**Overview of minimum optical phonon frequency and longitudinal speed of sound in crystals that contain nitrogen**

Below are the minimum optical phonon frequency and longitudinal speed of sound of 8 crystals that contain nitrogen. Every value was computed with MACE-MPA-0 using MACE.

| crystal | structure | min. optical phonon at Γ (cm⁻¹) | longitudinal speed of sound (km/s) |
|---|---|---|---|
| SrCuN | P6_3/mmc | 84 | 4.73 |
| Zr2HfN3 | P-3m1 | 95 | 6.82 |
| HfSiCN | P4/mmm | -377 | 6.53 |
| MgGeN2 | I-42d | 228 | 7.68 |
| Hf2MoN3 | I4/mmm | 41 | 6.14 |
| Zr3Nb2Cr3N8 | Pm | 63 | 7.01 |
| ZrNbN2 | P4/mmm | -27 | 7.43 |
| ZrVN | Pmn2_1 | 51 | 6.35 |

MgGeN2 has the highest minimum optical phonon frequency in the table, at 228 cm⁻¹, while HfSiCN has the lowest minimum optical phonon frequency, at -377 cm⁻¹. Across these crystals, the longitudinal speed of sound and the minimum optical phonon frequency do not appear to be related in any obvious way. The 3 crystals that contain hafnium have a mean minimum optical phonon frequency of -80 cm⁻¹, compared with 80 cm⁻¹ for the rest.

Negative values in the phonon table stand for imaginary frequencies, which means the structure is not stable in this form.